The table lists the distance to the site's neighbours and maximum gap near the Fermi level of 9 tantalum-doped crystals that contain oxygen, calculated with r2SCAN in VASP 6.6.1.

| crystal | crystal structure | defect | mean distance to neighbours (Å) | max. gap near the Fermi level (eV) |
|---|---|---|---|---|
| ZnO | wurtzite | Ta-doped, cell of 36 atoms | 1.888 | 1.140 |
| HfWO5 | Cc | Ta-doped, cell of 28 atoms | 2.015 | 2.208 |
| BaSrTi2O6 | Amm2 | Ta-doped, cell of 30 atoms | 1.989 | 2.426 |
| MgMoO4 | P2/c | Ta-doped, cell of 24 atoms | 1.923 | 2.783 |
| CaV2O6 | C2/m | Ta-doped, cell of 27 atoms | 1.936 | 3.025 |
| YVO4 | I4_1/a | Ta-doped, cell of 24 atoms | 1.868 | 3.176 |
| Zr3GeO8 | I-42m | Ta-doped, cell of 24 atoms | 1.976 | 3.716 |
| MgTiO3 | R3c | Ta-doped, cell of 40 atoms | 1.916 | 3.822 |
| LiNbO3 | R-3 | Ta-doped, cell of 40 atoms | 2.005 | 4.408 |

In terms of maximum gap near the Fermi level, Ta-doped LiNbO3 (4.408 eV) and Ta-doped ZnO (1.140 eV) mark the two ends of the range. No clear relation between distance to the site's neighbours and maximum gap near the Fermi level is evident in this table.